FLEUR MaX-R8.1 was used with LDA to calculate the densities of states near the Fermi level of 11 crystals of space group Cmmm. The table gives the results. The geometries were not relaxed in these runs. They had been relaxed with r2SCAN before. The mean atomic mass was worked out from the formula. The calculations did not produce it.

| crystal | mean atomic mass (u) | DOS within 0.2 eV of the Fermi level (states/eV per atom) |
|---|---|---|
| TaMo | 138.45 | 0.71 |
| AlAu | 111.98 | 0.22 |
| NbMo | 94.43 | 0.64 |
| ZrSnSe4 | 87.64 | 0.21 |
| In3Ni2Cu | 87.57 | 0.46 |
| ZrTa3C4 | 85.26 | 0.31 |
| ZrHf3C4 | 84.34 | 0.15 |
| AlRe2B2 | 84.20 | 0.31 |
| Cu3Rh | 73.39 | 0.72 |
| Al4CoNiRu2 | 53.46 | 0.47 |
| NbV3C4 | 36.72 | 0.50 |

Cu3Rh has the highest density of states near the Fermi level in the table, at 0.72 states/eV per atom. ZrHf3C4 has the lowest, at 0.15 states/eV per atom. The density of states near the Fermi level and the mean atomic mass are not clearly related here. Averaged over the 3 crystals that contain zirconium, the density of states near the Fermi level is 0.22 states/eV per atom. Averaged over the others, it is 0.50 states/eV per atom.